# Crystals that contain antimony: formation energies

We calculate the formation energies of 10 crystals that contain antimony with PBE, running VASP, and collect the results in this table. The mean atomic mass column needs only the formula of each crystal, not a calculation.

```
crystal,formation energy (eV/atom),mean atomic mass (u)
NiAgSnSb (Pmn2_1),0.0019,102
GaInSbAs (I-4m2),-0.1631,95
Ga3In2Sb2As3 (Imm2),-0.1978,91
Ga4Sb3As (P-4m2),-0.1853,90
AlInSbAs (P222_1),-0.2147,85
BaFeSbF (P4/nmm),-1.6298,83
Al3GaSb3P (Amm2),-0.2213,68
Fe2SbAsS2 (Pc),-0.3835,62
LiSbS3 (R3c),-0.3469,45
NaSbO3 (Pnma),-1.5551,39
```

The formation energy ranges from −1.6298 eV/atom for BaFeSbF to 0.0019 eV/atom for NiAgSnSb. As a rule, though not without exceptions, the formation energy is higher where the mean atomic mass is higher. Compare BaFeSbF with LiSbS3: BaFeSbF has a higher mean atomic mass (83 u against 45 u), and still its formation energy is lower (−1.6298 eV/atom against −0.3469 eV/atom). For the 5 crystals that contain arsenic, the formation energy averages −0.2289 eV/atom, compared with −0.7502 eV/atom for the rest.